Computed ionisation energy, electron affinity and surface energy of films with (11-20) faces

The table lists the ionisation energy, electron affinity and surface energy of 9 films with (11-20) faces, calculated with PBE in VASP 6.6.1.

```
crystal            crystal structure    film  ionisation energy (eV)  electron affinity (eV)  surface energy (J/m²)
RbAsF6(11-20)                    R-3  11.7 Å                   9.359                    4.42                    0.1
HgSnPN(11-20)                   P3m1   3.9 Å                   5.127                    3.88                    0.3
ZnSiP2(11-20)                   P3m1   3.8 Å                   5.746                    4.21                    0.4
Al2GaSb2As(11-20)               P3m1   4.3 Å                   5.160                    3.66                    0.4
Sr2SO(11-20)                    R-3m   4.0 Å                   4.269                    1.94                    0.5
Al4GaAs4P(11-20)                 R3m   4.0 Å                   5.610                    3.70                    0.6
GaBP2(11-20)                    P3m1   5.3 Å                   5.313                    5.20                    0.6
GaInN2(11-20)                    R3m  10.2 Å                   5.277                    4.65                    1.2
MgAl2N2(11-20)                  R-3m   6.1 Å                   3.957                    3.08                    1.7
```

Of the crystals in the table, RbAsF6(11-20) has the highest ionisation energy (9.359 eV) and MgAl2N2(11-20) the lowest ionisation energy (3.957 eV). A higher ionisation energy is, in most cases, accompanied by a larger electron affinity. RbAsF6(11-20) departs from this trend. Its ionisation energy is higher than that of GaBP2(11-20) (9.359 eV against 5.313 eV), yet its electron affinity is smaller (4.42 eV against 5.20 eV). The mean ionisation energy is 6.710 eV among the 3 crystals that contain arsenic and 4.948 eV among the rest.